Calculated phonon-limited resistivity at 300 K, electron–phonon coupling constant and density of states near the Fermi level of crystals of two elements

This page collects phonon-limited resistivity at 300 K, electron–phonon coupling constant and density of states near the Fermi level for 10 crystals of two elements. All values come from r2SCAN calculations in the unnamed code.

```
crystal,resistivity from phonons at 300 K (μΩ cm),electron–phonon coupling λ,DOS within 0.2 eV of the Fermi level (states/eV per atom)
W2C (Pnnm),22.25,0.798,0.483
VGe (P2_13),31.25,0.339,0.483
Al7Ir (Cmmm),14.10,0.477,0.311
AlCu3 (I4/mmm),4.45,0.297,0.305
Cu3Ag (I4/mmm),2.15,0.153,0.278
Ag3Au (P6_3/mmc),2.96,0.173,0.274
HfP (P6_3/mmc),27.73,0.250,0.255
Al3Ni2 (P-3m1),4.96,0.133,0.236
ZnPd (P4/mmm),3.93,0.177,0.209
HfRu (CsCl type),5.52,0.103,0.176
```

The table shows a tendency for density of states near the Fermi level and electron–phonon coupling constant to rise together. Compare Cu3Ag with HfP: Cu3Ag has the higher density of states near the Fermi level, 0.278 states/eV per atom against 0.255 states/eV per atom, while its electron–phonon coupling constant of 0.153 is smaller than the 0.250 of HfP. At the top of the range for electron–phonon coupling constant stands W2C with 0.798. At the bottom stands HfRu with 0.103.